Mean nearest-neighbour distance and density computed for crystals that contain oxygen

For this table I ran UPET with PET-OMat-S on 9 crystals that contain oxygen and took their mean nearest-neighbour distance and density from the output. The mean atomic mass is not something I calculated. It follows directly from the formula.

<table>
<tr><th>crystal</th><th>mean atomic mass (u)</th><th>mean nearest-neighbour distance (Å)</th><th>density (g/cm³)</th></tr>
<tr><td>GaPO4 (P3_121)</td><td>27</td><td>1.60</td><td>3.350</td></tr>
<tr><td>MgCr4O8 (F-43m)</td><td>28</td><td>1.97</td><td>3.990</td></tr>
<tr><td>TiGeO4 (P-42_1m)</td><td>31</td><td>1.92</td><td>4.984</td></tr>
<tr><td>Al2GaInO6 (P-6m2)</td><td>33</td><td>1.99</td><td>4.947</td></tr>
<tr><td>In2Ge2O7 (C2/m)</td><td>44</td><td>1.84</td><td>5.449</td></tr>
<tr><td>Hf2TiSiO8 (Pm)</td><td>47</td><td>1.94</td><td>7.047</td></tr>
<tr><td>In2CuO4 (I4/mmm)</td><td>51</td><td>2.08</td><td>7.099</td></tr>
<tr><td>BaYCuAgO5 (P4mm)</td><td>53</td><td>2.16</td><td>6.284</td></tr>
<tr><td>ZnCdW2O8 (P2)</td><td>56</td><td>1.93</td><td>7.493</td></tr>
</table>

I see a general trend: a higher density usually comes with a higher mean atomic mass. I'd point out TiGeO4 and Al2GaInO6 as a counterexample. TiGeO4 has a density of 4.984 g/cm³ and Al2GaInO6 one of 4.947 g/cm³, while their mean atomic masses are 31 u and 33 u, so the mean atomic mass of TiGeO4 is lower. The spread in density is set by ZnCdW2O8, at 7.493 g/cm³, and GaPO4, at 3.350 g/cm³.